# The maximum atomic spin moment and distance to the site's neighbours of point defects in crystals that contain bromine from calculation

The table lists the calculated maximum atomic spin moment and distance to the site's neighbours of 11 point defects in crystals that contain bromine, obtained with PBE in GPAW 26.7.0.

| crystal | crystal structure | defect | max. spin moment of an atom (μB) | mean distance to neighbours (Å) |
|---|---|---|---|---|
| BiBr3 | – | 12.5% Ti, sheet | 0.771 | 2.6130 |
| K4Br3Cl | Pm-3m | S-doped, cell of 32 atoms | 0.437 | 3.2883 |
| KBr | R-3m | S-doped, −2.4% biaxial strain in the (111) plane, cell of 32 atoms | 0.434 | 3.2899 |
| TiBr3 | – | 16.7% Se, sheet | 0.403 | 2.4131 |
| Na2BrF | P4/mmm | S-doped, cell of 32 atoms | 0.395 | 2.7326 |
| LiBr | I4/mmm | S-doped, +2% biaxial strain in the (001) plane, cell of 32 atoms | 0.385 | 2.6662 |
| CsK3Br4 | Im-3m | Te-doped, cell of 32 atoms | 0.335 | 3.6936 |
| NaBr | rock salt | Te-doped, cell of 32 atoms | 0.323 | 3.1518 |
| Li4BrCl3 | Cmmm | Te-doped, cell of 32 atoms | 0.320 | 2.7885 |
| CsTlBrCl | P4mm | Cd-doped, cell of 32 atoms | 0.225 | 2.6938 |
| Na3BrO | Pm-3m | 25% S | 0.168 | 3.1641 |

The distance to the site's neighbours and the maximum atomic spin moment show no clear relation in this table. Of all entries, BiBr3 with 12.5% Ti has the largest maximum atomic spin moment and Na3BrO with 25% S the smallest maximum atomic spin moment, with 0.771 μB and 0.168 μB.